## Results for crystals that contain tin: effective hole mass and band gap

The table below holds the effective hole mass and band gap of 16 crystals that contain tin, obtained from TPSS calculations performed in VASP. Before the calculations, each crystal structure was relaxed with PBEsol. Unlike the other columns, the mean atomic mass comes directly from the formula, not from the calculations.

```
crystal               mean atomic mass (u)  hole mass (mₑ)  band gap (eV)
Ge4SnTe5 (Cm)                          105            0.05          0.334
ZrHfSn2Pb4O12 (Amm2)                    76            0.63          2.396
TiSnPb2O6 (P4mm)                        68            0.65          1.734
Zr3SnO8 (R-3)                           43            3.18          3.498
SiGeSnC3 (Cm)                           43            0.42          0.902
HfSi2SnO8 (Pm)                          40            1.67          2.518
Si3Sn2C5 (R3m)                          38            0.51          0.624
Si5GeSn3C9 (P31m)                       38            0.47          0.719
Si14GeSn (Amm2)                         37            0.22          0.443
Ti2GeSnO8 (Cmm2)                        35            1.62          1.756
Si2SnN4 (P2_1/m)                        33            1.29          2.297
Ti3SnO8 (R-3)                           33            0.76          1.813
Mg2SiSnN4 (I-4)                         31            1.07          2.141
Si2GeSnO8 (Pm)                          31            1.38          2.505
Si2GeSnO8 (Cmm2)                        31            1.37          2.609
Si4GeSnN8 (Pm)                          30            1.20          2.842
```

Among these crystals, the effective hole mass of Zr3SnO8 is largest, at 3.18 mₑ. That of Ge4SnTe5 is smallest, at 0.05 mₑ. Crystals with a larger effective hole mass tend to have a larger band gap as well. Ti2GeSnO8 departs from this trend: its effective hole mass of 1.62 mₑ exceeds the 0.63 mₑ of ZrHfSn2Pb4O12, yet its band gap of 1.756 eV is smaller than the 2.396 eV of ZrHfSn2Pb4O12. A further exception is Si2GeSnO8 (Pm): its effective hole mass is larger than that of Si4GeSnN8 (1.38 mₑ against 1.20 mₑ), yet its band gap is smaller (2.505 eV against 2.842 eV). Averaged over the 8 crystals that contain oxygen, the effective hole mass is 1.41 mₑ. The remaining crystals average 0.65 mₑ. Some of the crystals considered here are hypothetical, and calculations of this type cannot show whether they can be prepared.